Data on crystals that contain molybdenum: mean nearest-neighbour distance and formation energy

The following data cover 17 crystals that contain molybdenum. Their mean nearest-neighbour distance and formation energy were calculated with LDA, using SIESTA.

```
crystal	mean nearest-neighbour distance (Å)	formation energy (eV/atom)
W3Mo (Cu3Au type)	2.8036	0.485
NiMo3 (Pm-3n)	2.4730	0.025
WMo (P2_1/m)	2.7045	-0.004
WMo (Fd-3m)	2.7098	-0.005
CuIrMo2 (Pmm2)	2.6593	-0.059
WMoTe4 (Pmn2_1)	2.7376	-0.126
Ta3Mo5 (Pmmm)	2.7190	-0.131
Ir3Mo3SiGe2 (P-6)	2.4302	-0.212
Co3Mo3SiGe2 (P-6)	2.3625	-0.270
MoSnSe2S2 (Cm)	2.4855	-0.441
HfTa2MoC4 (R3m)	2.2012	-0.649
HfCo2MoSi2 (Pmn2_1)	2.3600	-0.805
Nb2Mo2Se7S (P3m1)	2.5367	-0.833
WMo3S8 (Pm)	2.3958	-0.957
TaMo3N4 (P2/m)	2.1593	-1.236
Nb3MoS8 (R3m)	2.4216	-1.311
Nb7MoN8 (P2/m)	2.1543	-1.522
```

The formation energies and mean nearest-neighbour distances broadly rise together: crystals with a higher formation energy mostly show a larger mean nearest-neighbour distance. The tendency does not hold for NiMo3 and Ta3Mo5. Here the crystal with the higher formation energy, NiMo3 (0.025 eV/atom against −0.131 eV/atom), has the smaller mean nearest-neighbour distance (2.4730 Å against 2.7190 Å).